The table below collects the density and bulk modulus for 10 crystals that contain phosphorus. Every value comes from a PBE+D3(BJ) calculation carried out in VASP 6.6.1.

```
crystal              density (g/cm³)  bulk modulus (GPa)
Al2GaB3P3N3 (P-62m)            2.809                  81
AlP (R-3m)                     2.315                  80
BiPTe2 (P3m1)                  7.374                  50
CuAsPCl (P3m1)                 4.671                  49
BiPTe2S (R3m)                  6.726                  42
SbAs3P4 (P1)                   4.766                  40
Zn2PBr (R3m)                   4.302                  37
TiPBr (Pmmn)                   4.111                  35
NaCdP (P6_3mc)                 3.793                  32
HgPBr (Cm)                     6.040                  28
```

Among the crystals listed, the highest density belongs to BiPTe2 (7.374 g/cm³) and the lowest density to AlP (2.315 g/cm³). In this table, the density and the bulk modulus show no clear relation to each other.